Here we have calculated the net spin moments per atom for 6 crystals of space group R-3m that contain ruthenium, using PBE as the method and FLEUR MaX-R8.1 as the program, and collected the results in a table. Before these calculations, the crystal structures had already been relaxed with a different method, PBEsol. The mean atomic mass in the table is not a result of the calculations. It follows directly from the chemical formula.

\begin{tabular}{lrr}
\hline
crystal & mean atomic mass (u) & net moment per atom (μB) \\
\hline
Ta4CoRuMo2 & 134.46 & 0.147 \\
Co2RhRu & 80.46 & 0.679 \\
CoRu & 80.00 & 0.444 \\
Co3Ru & 69.47 & 1.058 \\
CoNi2Ru & 69.35 & 0.639 \\
NaRuO2 & 39.01 & 0.250 \\
\hline
\end{tabular}

If we compare the mean atomic mass with the net spin moment per atom, no clear pattern appears in these data.